A table of calculated lattice parameter a and net spin moment per atom for crystals of space group P-3m1 that contain arsenic

The table lists the lattice parameter a and net spin moment per atom of 9 crystals of space group P-3m1 that contain arsenic, calculated with PBE in VASP. The mean atomic mass was not a result of the calculations but followed from the chemical formula.

| crystal | a (Å) | mean atomic mass (u) | net moment per atom (μB) |
|---|---|---|---|
| CaMn2As2 | 4.1590 | 60 | 0.0 |
| MgVAsP | 3.4716 | 45 | 0.2 |
| CeIn2As2 | 4.8932 | 104 | 0.2 |
| MnNiAs2 | 3.5734 | 66 | 0.6 |
| NbMnAs2 | 3.5734 | 74 | 0.7 |
| VCrAs2 | 3.5621 | 63 | 0.9 |
| EuCd2SbAs | 4.6484 | 115 | 1.4 |
| EuCd2As2 | 4.5083 | 105 | 1.4 |
| EuZn2As2 | 4.2524 | 87 | 1.4 |

The net spin moment per atom of CeIn2As2 (0.2 μB) and that of EuCd2As2 (1.4 μB) differed clearly, although their mean atomic mass was nearly the same, at 104 u and 105 u. The data showed a general tendency for the net spin moment per atom to be larger where the mean atomic mass was higher. The tendency did not hold for CeIn2As2 compared with VCrAs2: with a higher mean atomic mass (104 u against 63 u), CeIn2As2 had a smaller net spin moment per atom, 0.2 μB against 0.9 μB. Grouping the crystals showed a mean net spin moment per atom of 1.4 μB for the 3 that contain europium, against 0.4 μB for all others.